For this exercise we took 10 crystals that contain sulfur and calculated their band gaps with vdW-DF-cx, using SIESTA. The results are in the table. Before these calculations, the crystal structures had been relaxed with rev-vdW-DF2. We did not calculate the mean atomic mass. It came straight from the formula of each crystal.

```
crystal,structure,mean atomic mass (u),band gap (eV)
MnPtTeS,R3m,102.42,0.00
Ge2SeS,Pmc2_1,64.07,0.92
Sc2Ge2S5,P-3m1,43.94,0.94
Zr2SeS3,P3m1,59.60,0.49
GeS,Pnma,52.34,1.00
VMoSe2S2,P3m1,61.49,0.00
Mn2P2Se3S3,R3,50.49,0.90
ReWS4,P-6m2,83.05,0.00
MoS2,P6_3/mmc,53.36,0.87
BePbTeS,R3m,93.97,0.00
```

Next we compared the mean atomic mass with the band gap. Crystals with a higher mean atomic mass mostly had a smaller band gap, though not in every case. The trend breaks for Ge2SeS and Zr2SeS3. Although the mean atomic mass of Ge2SeS is higher (64.07 u, compared with 59.60 u for Zr2SeS3), the band gap of Ge2SeS is larger (0.92 eV, compared with 0.49 eV).